# Calculated maximum atomic spin moment, work function and density of states near the Fermi level across films with (111) faces

In what follows, 13 films with (111) faces are compared by their maximum atomic spin moment, work function and density of states near the Fermi level, all calculated with PBE in SIESTA 5.4.2. Before these calculations, the structures were relaxed with another method, PBEsol.

| crystal | crystal structure | film | max. spin moment of an atom (μB) | work function (eV) | DOS within 0.2 eV of the Fermi level (states/eV per atom) |
|---|---|---|---|---|---|
| VPt3(111) | Cu3Au type | 8.9 Å | 1.359 | 5.2 | 1.170 |
| Fe3Ge(111) | – | 8 Å, Fe at the surface | 2.342 | 4.4 | 0.649 |
| Co3Mo(111) | Cu3Au type | 4.1 Å | 0.868 | 4.8 | 1.258 |
| GaFe3(111) | Cu3Au type | 4.2 Å | 2.536 | 4.6 | 1.114 |
| MnPt3(111) | – | 9 Å, Mn at the surface | 4.032 | 5.1 | 0.928 |
| Fe3Pt(111) | Cu3Au type | 4.2 Å | 2.909 | 4.7 | 1.161 |
| Mn3Ge(111) | Cu3Au type | 8.3 Å | 2.412 | 4.3 | 1.132 |
| Fe3Pt3Ge2(111) | – | 8 Å, Pt at the surface | 2.299 | 4.9 | 0.641 |
| Ni3Cu(111) | Cu3Au type | 8.1 Å | 0.540 | 5.0 | 1.318 |
| Cs2IrCl6(111) | Fm-3m | 11.7 Å | 0.559 | 5.5 | 0.768 |
| Fe3Ni(111) | Cu3Au type | 8.0 Å | 2.697 | 4.7 | 1.117 |
| MnNi3(111) | Cu3Au type | 8.1 Å | 3.557 | 4.7 | 1.103 |
| Fe(111) | bcc | 5.6 Å | 3.041 | 3.6 | 1.208 |

Of the crystals listed, Ni3Cu(111) has the highest density of states near the Fermi level, 1.318 states/eV per atom, and Fe3Pt3Ge2(111) the lowest, 0.641 states/eV per atom. Within this set, knowing the maximum atomic spin moment gives no clear indication of the density of states near the Fermi level. For the 3 crystals that contain germanium, the density of states near the Fermi level averages 0.807 states/eV per atom, whereas the other crystals average 1.115 states/eV per atom.